Using GPAW 26.7.0 and PBEsol, the band gap, maximum atomic spin moment and surface energy were calculated for 6 films with (11-20) faces that contain selenium, as listed in the table below.

| crystal | crystal structure | film | band gap (eV) | max. spin moment of an atom (μB) | surface energy (J/m²) |
|---|---|---|---|---|---|
| FeSe(11-20) | NiAs type | 7.4 Å | 0.00 | 1.042 | 1.4 |
| VSe(11-20) | NiAs type | 5.5 Å | 0.00 | 1.535 | 0.8 |
| TiCrSe2(11-20) | P-3m1 | 3.6 Å | 0.00 | 3.116 | 0.5 |
| Mn2SeS(11-20) | P3m1 | 6.0 Å | 0.00 | 4.068 | 0.4 |
| MnCdSeS(11-20) | R3m | 7.6 Å | 0.00 | 4.122 | 0.6 |
| MnZnSe2(11-20) | P3m1 | 6.1 Å | 0.38 | 4.190 | 0.4 |

Splitting the table helps here: 3 crystals contain manganese, with a mean surface energy of 0.5 J/m², against 0.9 J/m² for the others. Crystals with a higher surface energy mostly have a smaller maximum atomic spin moment. It does not hold for MnCdSeS(11-20) and TiCrSe2(11-20). Here the crystal with the higher surface energy, MnCdSeS(11-20) (0.6 J/m² against 0.5 J/m²), is also the one whose maximum atomic spin moment is larger (4.122 μB against 3.116 μB).